This section reports the distance to the site's neighbours and density of states near the Fermi level of 9 point defects in crystals that contain germanium. The values were computed at the PBEsol level using GPAW.

| crystal | crystal structure | defect | mean distance to neighbours (Å) | DOS within 0.4 eV of the Fermi level (states/eV per atom) |
|---|---|---|---|---|
| Cs2GeCS | P-6m2 | Sb-doped, cell of 35 atoms | 2.45 | 0.441 |
| Ge3C | P3m1 | In-doped, cell of 36 atoms | 2.52 | 0.229 |
| Ge | Ia-3 | As-doped, cell of 32 atoms | 2.53 | 0.279 |
| Ti5Ge3 | P6_3/mcm | 5% V | 2.60 | 0.725 |
| W2Si3Ge | Cm | 25% Ga | 2.66 | 0.209 |
| GeSn | Pmma | 6.25% In | 2.69 | 0.153 |
| Zr4Ge3Sn | P3m1 | 8.33% Sb, +2.4% biaxial strain in the (0001) plane | 2.84 | 0.747 |
| HfGe2 | Cmcm | 12.5% Bi | 2.84 | 0.377 |
| In2GeTe4 | – | I-doped, sheet, cell of 28 atoms | 3.06 | 0.251 |

The density of states near the Fermi level ranges from 0.153 states/eV per atom for GeSn with 6.25% In to 0.747 states/eV per atom for Zr4Ge3Sn with 8.33% Sb. The density of states near the Fermi level does not follow the distance to the site's neighbours in any evident way.